Minimum direct gap and electron affinity for films with (001) faces

The table gives minimum direct gap and electron affinity for 8 films with (001) faces, calculated with LDA in Quantum ESPRESSO 7.5. Crystal structures were relaxed with PBE before these calculations.

```
crystal        crystal structure                     film  minimum direct gap (eV)  electron affinity (eV)
KF(001)                        –   14 Å, K at the surface                      5.3                   1.074
YN(001)                rock salt                    7.4 Å                      0.3                   3.255
ZrO2(001)                      –   14 Å, O at the surface                      3.2                   3.265
PbTe(001)              rock salt                   13.1 Å                      1.0                   3.900
Ta3N5(001)                  Cmcm                   15.5 Å                      1.3                   4.024
YNbO4(001)                  P2/c                   10.6 Å                      3.5                   4.113
Zr5Se2O8(001)                  –  14 Å, Se at the surface                      1.6                   4.840
PdTe2(001)                  Pa-3                    6.6 Å                      0.4                   4.964
```

PdTe2(001) has the largest electron affinity in the table, at 4.964 eV, and KF(001) the smallest, at 1.074 eV. The electron affinity and the minimum direct gap show no obvious connection here. YN(001) and ZrO2(001) have nearly the same electron affinity (3.255 eV and 3.265 eV) but clearly different minimum direct gap: 0.3 eV against 3.2 eV.